The table lists change in volume per atom, distance to the site's neighbours, substitution energy and maximum gap near the Fermi level for 8 zinc-doped crystals, calculated with HSE06 in the unnamed code.

```
crystal      crystal structure                      defect  change in volume (%)  mean distance to neighbours (Å)  substitution energy (eV)  max. gap near the Fermi level (eV)
Ba2In2O5                  Ima2  Zn-doped, cell of 36 atoms                  -1.4                            2.193                     2.670                                 1.8
Cu2HgSiTe4               I-42m  Zn-doped, cell of 40 atoms                  -0.9                            2.703                    -0.565                                 1.0
MgHgS2                      Cm  Zn-doped, cell of 32 atoms                  -0.8                            2.370                     1.252                                 2.0
Ge                    P4_32_12  Zn-doped, cell of 48 atoms                   0.4                            2.517                     1.479                                 0.3
YGaO3                     Pnma  Zn-doped, cell of 40 atoms                   0.6                            2.037                     3.601                                 4.6
BaMgF4                  Cmc2_1  Zn-doped, cell of 24 atoms                   0.8                            2.049                     3.521                                 8.4
SiN2                      Pa-3  Zn-doped, cell of 48 atoms                   1.5                            2.001                     6.532                                 5.1
GaInCuAgSe4                I-4  Zn-doped, cell of 32 atoms                   1.7                            2.497                     0.461                                 0.9
```

Where the substitution energy is higher, the distance to the site's neighbours is mostly smaller. Zn-doped Ge is an exception: its substitution energy is higher than that of Zn-doped MgHgS2 (1.479 eV against 1.252 eV), yet its distance to the site's neighbours is larger (2.517 Å against 2.370 Å). Zn-doped SiN2 has the highest substitution energy (6.532 eV), Zn-doped Cu2HgSiTe4 the lowest substitution energy (-0.565 eV). The energies given are for neutral defects, taking the pure elements as the source and sink of atoms.